# Table of band gap and refractive index for crystals of space group P6_3mc

The table below lists the band gap and refractive index of 6 crystals of space group P6_3mc, calculated with PBE+D3(BJ) in Quantum ESPRESSO 7.5.

| crystal | band gap (eV) | long-wavelength refractive index |
|---|---|---|
| BiTeF | 1.0 | 3.12 |
| LaTeCl | 2.2 | 2.52 |
| CdI2 | 2.2 | 2.34 |
| CdBr2 | 2.8 | 2.05 |
| CaI2 | 3.4 | 1.97 |
| CdCl2 | 3.5 | 1.87 |

Among these crystals, BiTeF has the highest refractive index, at 3.12, and CdCl2 the lowest, at 1.87. Taken as a whole, the table shows a tendency for the refractive index to be lower in crystals whose band gap is larger. For CdCl2 1.87, CdBr2 2.05, CdI2 2.34, where a single element moves down its group, the refractive index rises from each crystal to the next.

Calculated with PBE+D3(BJ), a band gap usually comes out below the measured value.